# Point defects in crystals that contain silicon compared by distance to the site's neighbours and density of states near the Fermi level

The table below lists 20 point defects in crystals that contain silicon with their distance to the site's neighbours and density of states near the Fermi level, all calculated with PBE in the unnamed code.

```
crystal      crystal structure                                                             defect  mean distance to neighbours (Å)  DOS within 0.4 eV of the Fermi level (states/eV per atom)
SiGe4Sn3                  P3m1                                         Mn-doped, cell of 32 atoms                             2.59                                                       0.16
Si3Ge4Sn2C                Imm2                                                             25% Bi                             2.72                                                       0.19
WSiGe                       Cm                                                           6.67% Sb                             2.76                                                       0.22
TaSiC2                    P3m1                                         In-doped, cell of 48 atoms                             2.18                                                       0.22
Pt3IrSi4                    Pm                                         Zn-doped, cell of 32 atoms                             2.65                                                       0.22
Si5Sn3                     R3m                                                              20% P                             2.50                                                       0.23
MoSi3C4                     Cm                                          P-doped, cell of 32 atoms                             1.87                                                       0.25
HfTiSi4                   C2/m                                                           6.25% Al                             2.70                                                       0.26
ZrSi2                     Cmcm                                                              5% Ge                             2.75                                                       0.26
CoNi4Si10                 Immm                                                           12.5% Cu                             2.40                                                       0.26
Co4NiSi10                 C2/m                                                           12.5% Pt                             2.48                                                       0.27
Ni2Pt2Si3Ge               P4mm  Co-doped, −2% biaxial strain in the (001) plane, cell of 32 atoms                             2.62                                                       0.31
Pt8Si5Ge3                   Pm                                         Bi-doped, cell of 32 atoms                             2.89                                                       0.31
CoPtSi2                 Pmc2_1                                                           12.5% In                             2.67                                                       0.33
Ni3PdSi2Ge2                 Pm                                                           12.5% Bi                             2.76                                                       0.34
CoNi3Si4                    R3                                         Ge-doped, cell of 32 atoms                             2.61                                                       0.36
HfTiSi2Ge2                F222                                                             25% Sc                             2.81                                                       0.39
ZrTi3Si4                Cmc2_1                                         As-doped, cell of 32 atoms                             2.64                                                       0.42
MoSiC2                  P6_3mc                                         Al-doped, cell of 32 atoms                             2.01                                                       0.45
Ni3W2Si               P6_3/mmc                                                             25% Nb                             2.81                                                       1.05
```

The density of states near the Fermi level does not follow the distance to the site's neighbours in any obvious way here. On average, the distance to the site's neighbours is 2.20 Å for the 4 crystals that contain carbon and 2.67 Å for all others. Looking at the distance to the site's neighbours, Bi-doped Pt8Si5Ge3 comes out on top with 2.89 Å, and P-doped MoSi3C4 comes last with 1.87 Å.